### Crystals that contain tantalum and their calculated Poisson's ratio and transverse speed of sound

The Poisson's ratio and transverse speed of sound given below for 18 crystals that contain tantalum come from calculations with SevenNet-l3i5 in SevenNet 0.13.0. The column of mean atomic masses is derived from the formulas, not from the calculations.

| crystal | structure | Poisson's ratio | transverse speed of sound (km/s) | mean atomic mass (u) |
|---|---|---|---|---|
| TaW | Cmmm | 0.3914 | 1.8 | 182.39 |
| TaNb | Cmmm | 0.4631 | 1.1 | 136.93 |
| HfTaSi | Ima2 | 0.3304 | 2.3 | 129.17 |
| Ta9FeCoS6 | P-6 | 0.3754 | 1.6 | 113.86 |
| Ta2Al3Ir | P6_3/mmc | 0.3574 | 2.3 | 105.84 |
| Ta3NbC4 | P2/c | 0.2856 | 3.6 | 85.47 |
| Ta3NbC4 | Cmmm | 0.2855 | 3.6 | 85.47 |
| TaCo4Mo | F-43m | 0.3172 | 2.9 | 85.44 |
| Ta4VN5 | I4/m | 0.4000 | 2.3 | 84.48 |
| Ta2W2Si7Ge | Imm2 | 0.3003 | 3.1 | 83.23 |
| TaMoC2 | Pmm2 | 0.2331 | 3.6 | 75.23 |
| TaNbC2 | P-6m2 | 0.2963 | 3.6 | 74.47 |
| LuTaO4 | Pmn2_1 | 0.4035 | 2.0 | 69.99 |
| Ti2Ta3NbN6 | P-6m2 | 0.3094 | 3.4 | 67.96 |
| Cs2TaNbO6 | Pmm2 | 0.2982 | 2.3 | 63.57 |
| LuYTa2O8 | P2 | 0.2512 | 2.4 | 62.81 |
| RbKTa2O6 | C2/m | 0.3207 | 2.1 | 58.25 |
| TaNbAl2O8 | Cm | 0.3209 | 3.7 | 37.98 |

The Poisson's ratio tends to run against the transverse speed of sound, being lower for most crystals whose transverse speed of sound is higher. TaNbAl2O8 and LuYTa2O8 go against this tendency: with a transverse speed of sound of 3.7 km/s, TaNbAl2O8 exceeds LuYTa2O8 (2.4 km/s) in this respect, yet its Poisson's ratio, 0.3209, is higher than that of LuYTa2O8, 0.2512. For the 4 crystals that contain carbon, the mean transverse speed of sound comes to 3.6 km/s, and for the rest it comes to 2.4 km/s. Of all the crystals listed, TaNbAl2O8 has the highest transverse speed of sound (3.7 km/s) and TaNb the lowest (1.1 km/s).